Here we compare 10 crystals that contain titanium in terms of their density, effective hole mass and volume per atom. The values were computed with r2SCAN+rVV10, using the unnamed plane-wave code.

```
crystal                 density (g/cm³)  hole mass (mₑ)  volume per atom (Å³)
TiSi3O8 (P3m1)                    1.944             1.5                18.516
NaSrLaTi4PbO12 (P-42m)            5.949             0.9                11.726
Zr3TiNi4Ge4 (P-43m)               7.259             0.6                16.143
Ti3Pb2O8 (C2/m)                   6.435             0.6                13.617
Ti3SnPb2O9 (P-3m1)                7.553             0.4                12.028
ZrTi2Pb3O9 (P-3m1)                8.186             0.5                12.882
BaTi2PbO6 (I4mm)                  7.011             0.9                12.701
HfTi2GeO8 (Pmm2)                  6.049             2.2                10.863
TiZn4SiO8 (F-43m)                 5.456             1.2                10.119
Li4TiCO6 (C2)                     2.601             1.9                 9.771
```

Of the crystals in the table, HfTi2GeO8 has the largest effective hole mass, at 2.2 mₑ, and Ti3SnPb2O9 the smallest, at 0.4 mₑ. As a rule, crystals with a higher density tend to have a smaller effective hole mass, though the tendency is not strict. Compare HfTi2GeO8 with TiSi3O8. Although HfTi2GeO8 has the higher density (6.049 g/cm³ versus 1.944 g/cm³), its effective hole mass of 2.2 mₑ is larger than that of TiSi3O8, which is 1.5 mₑ. With a density of 5.949 g/cm³ for NaSrLaTi4PbO12 and 6.049 g/cm³ for HfTi2GeO8, the two crystals are close in this respect, but their effective hole mass values of 0.9 mₑ and 2.2 mₑ are clearly apart.